# Crystals of four elements and their elastic constant C33, elastic constant C13 and elastic constant C12

The table lists the elastic constant C33, elastic constant C13 and elastic constant C12 of 13 crystals of four elements. All values were calculated with PET-MAD-S 1.6 in UPET 0.3.1.

| crystal | C33 (GPa) | C13 (GPa) | C12 (GPa) |
|---|---|---|---|
| CsKHfF6 (P3m1) | 34 | 17.0 | 24.02 |
| Cd6Te2SeS3 (P3m1) | 78 | 35.5 | 39.42 |
| CdHgSeS (P3m1) | 83 | 37.7 | 44.81 |
| NaLuSeS (I4_1md) | 86 | 19.7 | 22.48 |
| Mg5Hg3SeS7 (P3m1) | 87 | 39.0 | 47.47 |
| Li4InAuSn2 (R-3m) | 102 | 13.4 | 27.48 |
| Be2Cd2HgSe5 (P3m1) | 127 | 37.1 | 37.41 |
| NaInW2O8 (I-4) | 135 | 65.8 | 81.52 |
| ScZn2Se3F (P-6m2) | 160 | 48.7 | 85.75 |
| V3InCu3Pd (P4mm) | 180 | 123.2 | 111.06 |
| GaIn4As2N3 (R3m) | 186 | 65.8 | 67.30 |
| CaPdBN (P4/nmm) | 236 | 80.8 | 90.66 |
| Ta3V3GaGe (R3) | 254 | 120.0 | 120.64 |

The elastic constant C33 and the elastic constant C13 tend to rise together. A higher elastic constant C33 mostly goes with a higher elastic constant C13. The tendency does not hold for Li4InAuSn2 and Cd6Te2SeS3. The elastic constant C33 of Li4InAuSn2 is higher (102 GPa, against 78 GPa for Cd6Te2SeS3). Its elastic constant C13 is lower (13.4 GPa, against 35.5 GPa). Mean elastic constant C33 of the 4 crystals that contain sulfur: 84 GPa. Mean elastic constant C33 of the others: 157 GPa. The elastic constant C33 ranges from 34 GPa for CsKHfF6 to 254 GPa for Ta3V3GaGe.